Distance to the site's neighbours, density of states near the Fermi level and change in volume per atom for oxygen-doped crystals that contain nitrogen

Calculated values (r2SCAN, VASP) of the distance to the site's neighbours, density of states near the Fermi level and change in volume per atom are listed for 16 oxygen-doped crystals that contain nitrogen.

| crystal | crystal structure | defect | mean distance to neighbours (Å) | DOS within 0.4 eV of the Fermi level (states/eV per atom) | change in volume (%) |
|---|---|---|---|---|---|
| Ga6PN5 | P3m1 | O-doped, cell of 36 atoms | 2.0693 | 0.08 | 1.25 |
| Al3Ga3PN5 | P3m1 | O-doped, cell of 36 atoms | 2.0343 | 0.08 | 1.21 |
| Ga3AsN2 | P3m1 | O-doped, cell of 24 atoms | 2.1139 | 0.14 | 1.78 |
| Hf2CN | R-3m | O-doped, cell of 28 atoms | 2.3578 | 0.22 | 0.12 |
| Ti4C3N | Pm-3m | O-doped, cell of 32 atoms | 2.2086 | 0.24 | 0.13 |
| ZrTiCN | R3m | O-doped, cell of 28 atoms | 2.3086 | 0.29 | 0.18 |
| Ti2CN | I4_1/amd | O-doped, cell of 32 atoms | 2.2086 | 0.30 | 0.23 |
| Zr3HfN4 | Pm-3m | O-doped, cell of 64 atoms | 2.3755 | 0.30 | 0.06 |
| Zr2HfN3 | I4/mmm | O-doped, cell of 30 atoms | 2.3418 | 0.30 | 0.03 |
| Zr2Hf3N5 | R-3m | O-doped, cell of 30 atoms | 2.3504 | 0.31 | 0.09 |
| ZrHf3N4 | P4/mmm | O-doped, cell of 32 atoms | 2.3314 | 0.32 | 0.05 |
| WMoN2 | P3m1 | O-doped, cell of 32 atoms | 2.2627 | 0.33 | 0.22 |
| TiN | NiAs type | O-doped, cell of 36 atoms | 2.1659 | 0.38 | 0.10 |
| HfTiN2 | P4/mmm | O-doped, cell of 32 atoms | 2.2836 | 0.40 | 0.14 |
| HfTi3N2 | Amm2 | O-doped, cell of 24 atoms | 2.1196 | 0.46 | −0.06 |
| Ti8N5 | P-4m2 | O-doped, cell of 26 atoms | 2.1243 | 0.57 | −0.12 |

Crystals with a larger change in volume per atom mostly have a lower density of states near the Fermi level. This does not hold for O-doped HfTiN2 and O-doped Zr2HfN3. The change in volume per atom of O-doped HfTiN2, 0.14 %, exceeds the 0.03 % of O-doped Zr2HfN3, but the density of states near the Fermi level of O-doped HfTiN2 is higher: 0.40 states/eV per atom against 0.30 states/eV per atom. For the 3 crystals that contain gallium, the density of states near the Fermi level averages 0.10 states/eV per atom. For the remaining crystals it averages 0.34 states/eV per atom.